The following values of mean nearest-neighbour distance and surface energy for 7 films with (010) faces are calculated, not measured. The calculations used PBE as implemented in VASP 6.6.1.

| crystal | crystal structure | film | mean nearest-neighbour distance (Å) | surface energy (J/m²) |
|---|---|---|---|---|
| ZrHfTiN3(010) | Imm2 | 4.5 Å | 2.17 | 1.383 |
| Zr2HfN3(010) | Pmmn | 4.6 Å | 2.23 | 1.437 |
| W4Mo(010) | Fmmm | 9.0 Å | 2.69 | 3.147 |
| Al4As3F3(010) | Cm | 7.9 Å | 2.06 | 0.465 |
| Li2TaNbO6(010) | Amm2 | 10.0 Å | 1.90 | 0.178 |
| Mg2ZnO3(010) | Immm | 6.4 Å | 2.12 | 0.788 |
| NbVP2(010) | Imm2 | 8.2 Å | 2.41 | 2.624 |

The surface energy ranges from 0.178 J/m² for Li2TaNbO6(010) to 3.147 J/m² for W4Mo(010). Ordering the table by surface energy or by mean nearest-neighbour distance gives the same sequence of crystals.